Computed values for crystals of space group I-42d: volume per atom, elastic constant C12, formation energy and Poisson's ratio

The table covers 14 crystals of space group I-42d. Its columns give the volume per atom, elastic constant C12, formation energy and Poisson's ratio, as calculated with MACE-MPA-0 in MACE.

| crystal | volume per atom (Å³) | C12 (GPa) | formation energy (eV/atom) | Poisson's ratio |
|---|---|---|---|---|
| GaAgO2 | 14.2 | 102 | -1.3086 | 0.43 |
| Si2SnC | 17.1 | 87 | 0.3288 | 0.40 |
| CdSnSb2 | 35.9 | 36 | -0.0367 | 0.37 |
| Si2GeC | 15.1 | 103 | 0.1999 | 0.35 |
| GaAgSe2 | 25.8 | 42 | -0.4706 | 0.35 |
| BeCuO2 | 9.0 | 155 | -1.6549 | 0.34 |
| MgTiN2 | 12.8 | 107 | -1.2871 | 0.32 |
| MgSnN2 | 14.4 | 117 | -0.3914 | 0.32 |
| Ga2SiSe | 23.6 | 44 | -0.2099 | 0.31 |
| Al2CS | 15.1 | 82 | -0.6098 | 0.29 |
| Al2TeC | 18.8 | 57 | -0.1609 | 0.28 |
| LiGaS2 | 20.6 | 28 | -1.0387 | 0.28 |
| LiGaSe2 | 24.2 | 19 | -0.9265 | 0.26 |
| B2CS | 9.2 | 121 | -0.1128 | 0.25 |

Most crystals with a larger volume per atom show a lower elastic constant C12. Compare CdSnSb2 and LiGaSe2. The volume per atom is 35.9 Å³ for CdSnSb2 and 24.2 Å³ for LiGaSe2. The elastic constant C12 is 36 GPa for CdSnSb2 and 19 GPa for LiGaSe2. So CdSnSb2 has the larger volume per atom but the higher elastic constant C12. Among these crystals, the elastic constant C12 is highest for BeCuO2 and lowest for LiGaSe2. The values are 155 GPa and 19 GPa.